Bulk modulus and band gap of crystals of space group R3m that contain phosphorus

For 6 crystals of space group R3m that contain phosphorus I calculated bulk modulus and band gap with r2SCAN. The runs were done in the unnamed code, and the results are in the table.

| crystal | bulk modulus (GPa) | band gap (eV) |
|---|---|---|
| In4SbP3 | 59.1 | 0.00 |
| GaIn3As2P2 | 65.6 | 0.46 |
| Ga3InSbP3 | 71.2 | 0.56 |
| GaIn3SbP3 | 63.7 | 0.41 |
| GaInP2 | 75.5 | 1.08 |
| In3BAs2P2 | 69.9 | 0.00 |

As a rule, band gap and bulk modulus go up together here: a larger band gap mostly comes with a higher bulk modulus. GaIn3SbP3 goes against this: its band gap is larger than that of In3BAs2P2 (0.41 eV against 0.00 eV), yet its bulk modulus is lower (63.7 GPa against 69.9 GPa).